### Computed minimum optical phonon frequency and bulk modulus of crystals of three elements

This table collects calculated minimum optical phonon frequency and bulk modulus for 15 crystals of three elements. The method throughout is PBE, and the program is the unnamed code.

| crystal | structure | min. optical phonon at Γ (cm⁻¹) | bulk modulus (GPa) |
|---|---|---|---|
| Al2CoRu | Heusler | 213.66 | 190.77 |
| GeSnC6 | P-42m | 205.45 | 219.34 |
| GeSnO4 | P2_1/c | 128.37 | 181.15 |
| Al2CoPt | P4/mmm | 117.40 | 178.65 |
| Hf3InN4 | Pm-3m | 117.33 | 221.82 |
| Al2TeC | R3m | 110.34 | 59.54 |
| Cu6PtAs | Fm-3m | 80.59 | 143.93 |
| MgZnO2 | Pmn2_1 | 78.19 | 121.31 |
| Li4CdP2 | R-3m | 56.19 | 33.63 |
| Ni2AuSn | P4/mmm | 55.93 | 146.84 |
| ZnAg6Si | Pmm2 | 51.46 | 92.02 |
| In2Ni3Bi2 | C2/m | 51.06 | 65.01 |
| Pb7SeS6 | C2/m | 29.88 | 51.77 |
| InMo3Te3 | P6_3/m | 28.44 | 33.00 |
| Y3ScHg4 | Im-3m | 18.64 | 67.31 |

Broadly, the bulk modulus follows the minimum optical phonon frequency: a higher minimum optical phonon frequency mostly goes with a higher bulk modulus. One exception is Al2TeC. Its minimum optical phonon frequency is higher than that of Ni2AuSn (110.34 cm⁻¹ against 55.93 cm⁻¹), yet its bulk modulus is lower (59.54 GPa against 146.84 GPa).

The minimum optical phonon frequency ranges from 18.64 cm⁻¹ for Y3ScHg4 to 213.66 cm⁻¹ for Al2CoRu. Of the crystals listed, 3 contain aluminium. Their mean minimum optical phonon frequency is 147.13 cm⁻¹, while that of the others is 75.13 cm⁻¹. Although the minimum optical phonon frequency of Li4CdP2 (56.19 cm⁻¹) is close to that of Ni2AuSn (55.93 cm⁻¹), their bulk moduli are well apart, at 33.63 GPa and 146.84 GPa.